I ran PBEsol calculations in GPAW 26.7.0 for 12 germanium-doped crystals that contain arsenic. The table gives their distance to the site's neighbours and change in volume per atom.

| crystal | crystal structure | defect | mean distance to neighbours (Å) | change in volume (%) |
|---|---|---|---|---|
| YAs | rock salt | Ge-doped, cell of 32 atoms | 2.88 | 0.04 |
| In4AsP3 | I-42m | Ge-doped, cell of 32 atoms | 2.60 | 0.71 |
| AlIn2AsP2 | I-4m2 | Ge-doped, cell of 30 atoms | 2.57 | 0.13 |
| Al3Ga2Sb2As3 | R3m | Ge-doped, cell of 30 atoms | 2.55 | 0.58 |
| AlGa3SbAs3 | Pm | Ge-doped, cell of 32 atoms | 2.54 | 0.77 |
| Al2InAs3 | C222 | Ge-doped, cell of 24 atoms | 2.51 | 0.38 |
| AlGa2In3As6 | P3m1 | Ge-doped, cell of 36 atoms | 2.51 | -0.17 |
| Ga3AlAs4 | Cm | Ge-doped, cell of 32 atoms | 2.50 | 0.86 |
| AlGa2As3 | Cm | Ge-doped, cell of 24 atoms | 2.50 | 1.29 |
| CdSnAs2 | I-42d | Ge-doped, cell of 32 atoms | 2.47 | -1.34 |
| B2SbAs | R3m | Ge-doped, cell of 32 atoms | 2.43 | 3.34 |
| Na3AsS4 | I-43m | Ge-doped, cell of 32 atoms | 2.23 | -0.74 |

I see no clear relation between change in volume per atom and distance to the site's neighbours in this table.